Below are the mean nearest-neighbour distance, Fermi velocity and density of 15 crystals that contain vanadium. All values were calculated at the SCAN level with VASP.

```
crystal,structure,mean nearest-neighbour distance (Å),mean Fermi velocity (×10⁵ m/s),density (g/cm³)
VN,rock salt,2.0482,4.5,6.276
TaVSi2,Pmmm,2.5325,5.6,8.464
NbVC,P3m1,2.0869,2.6,6.946
VMoSi2,Pmmm,2.4929,5.1,6.269
NbVCN,P3m1,2.1114,3.6,7.204
VWN2,Pmm2,2.1108,4.1,11.706
VFe2Si,Heusler,2.4119,1.7,7.331
VB2,P6/mmm,1.9078,5.1,5.205
NbV,CsCl type,2.7208,4.3,7.703
NbVSi,P3m1,2.4467,4.9,6.005
VW,Cmmm,2.6202,5.1,13.617
VN,wurtzite,1.8569,2.3,5.118
VC,rock salt,2.0720,4.9,5.876
NbVB,P3m1,2.1575,3.6,6.598
HfVSi2,Pmmm,2.6050,4.6,7.903
```

Of the crystals listed, VW has the highest density, at 13.617 g/cm³, while VN (wurtzite) has the lowest, at 5.118 g/cm³. The density and the mean nearest-neighbour distance broadly rise together. Crystals with a higher density mostly also have a larger mean nearest-neighbour distance. This does not hold for VWN2 and VMoSi2. Although the density of VWN2 is higher (11.706 g/cm³ compared with 6.269 g/cm³), its mean nearest-neighbour distance is smaller (2.1108 Å compared with 2.4929 Å). For VN (rock salt) the density is 6.276 g/cm³, and for VMoSi2 it is 6.269 g/cm³, so the two are close. Their mean nearest-neighbour distances, however, are 2.0482 Å and 2.4929 Å.